Crystals of space group P-3m1: calculated density of states near the Fermi level, formation energy, volume per atom and c-axis Drude plasma energy

Table 1 gives calculated values of density of states near the Fermi level, formation energy, volume per atom and c-axis Drude plasma energy for 13 crystals of space group P-3m1. The calculations used PBEsol and were run in VASP.

```
crystal   DOS within 0.2 eV of the Fermi level (states/eV per atom)  formation energy (eV/atom)  volume per atom (Å³)  c-axis Drude plasma energy (eV)
W2Mo                                                          0.499                      -0.004                 15.61                            8.082
ZrTi2N3                                                       0.358                      -1.915                 10.14                            7.400
Al2Co                                                         0.613                      -0.220                 13.31                            6.430
Pt3Si2                                                        0.378                      -0.553                 15.75                            6.072
CoPd                                                          0.814                       0.054                 12.69                            5.074
TiAl3Ni2                                                      0.545                      -0.519                 13.30                            5.014
CaSi2Ge2                                                      0.264                      -0.149                 20.74                            3.416
Nb3C2                                                         0.556                      -0.583                 12.77                            2.965
Y3Mg2Zn                                                       1.171                      -0.159                 24.76                            2.553
Y3Sb2S                                                        0.288                      -1.474                 25.73                            2.500
La3Sb2S                                                       0.367                      -1.552                 30.36                            2.361
Sc3Sb2S                                                       0.351                      -1.275                 21.82                            2.225
LaAl2Ge2                                                      0.363                      -0.497                 22.00                            2.083
```

In most cases, a larger volume per atom goes with a lower c-axis Drude plasma energy. One exception concerns W2Mo and CoPd. Of the two, W2Mo has the larger volume per atom, at 15.61 Å³ compared with 12.69 Å³. Its c-axis Drude plasma energy of 8.082 eV is nevertheless higher than the 5.074 eV found for CoPd. In the series Sc3Sb2S 2.225 eV, Y3Sb2S 2.500 eV, La3Sb2S 2.361 eV, one element moves down a group while the rest stays fixed. The c-axis Drude plasma energy does not change in one direction along it. Crystals that contain sulfur number 3 in this table. Their mean c-axis Drude plasma energy is 2.362 eV, compared with 4.909 eV for the others. W2Mo shows the highest c-axis Drude plasma energy in the table, with 8.082 eV. LaAl2Ge2 lies at the other end, with 2.083 eV.